Crystals of three elements: extinction coefficient at 589 nm and reflectance at 589 nm

Calculations with LDA in Elk gave the extinction coefficient at 589 nm and reflectance at 589 nm of 14 crystals of three elements, which are collected in this table. Structural relaxation had been done beforehand with r2SCAN.

| crystal | structure | extinction coefficient at 589 nm | reflectance at 589 nm (%) |
|---|---|---|---|
| Ge3Te2Se | I4/mmm | 6.280 | 76.99 |
| Ba3As2S8 | P-3m1 | 0.177 | 22.97 |
| CdSnP2 | P-4m2 | 0.809 | 32.97 |
| Al7InP8 | P-3m1 | 3.067 | 56.01 |
| Pb3Te2Se | I4/mmm | 5.595 | 70.15 |
| Ba2CuO3 | Immm | 0.431 | 15.34 |
| NbCo2Ag | Pm-3m | 4.272 | 63.71 |
| ZrHf2N2 | R3m | 3.047 | 52.98 |
| TiPbSe3 | cubic perovskite | 2.899 | 51.37 |
| NbCo2Ag | Heusler | 3.445 | 56.64 |
| CdPbP2 | P-4m2 | 1.305 | 34.39 |
| PbTiO3 | cubic perovskite | 0.029 | 30.29 |
| Al7InAs8 | P-3m1 | 3.791 | 59.55 |
| Ba3P2S8 | P-3m1 | 0.001 | 20.98 |

The calculated reflectance at 589 nm was highest for Ge3Te2Se (76.99 %) and lowest for Ba2CuO3 (15.34 %). Where the reflectance at 589 nm was higher, the extinction coefficient at 589 nm was usually higher too. One counterexample was PbTiO3, whose reflectance at 589 nm of 30.29 % was higher than that of Ba2CuO3, at 15.34 %. Its extinction coefficient at 589 nm, 0.029, was nevertheless lower than the 0.431 found for Ba2CuO3.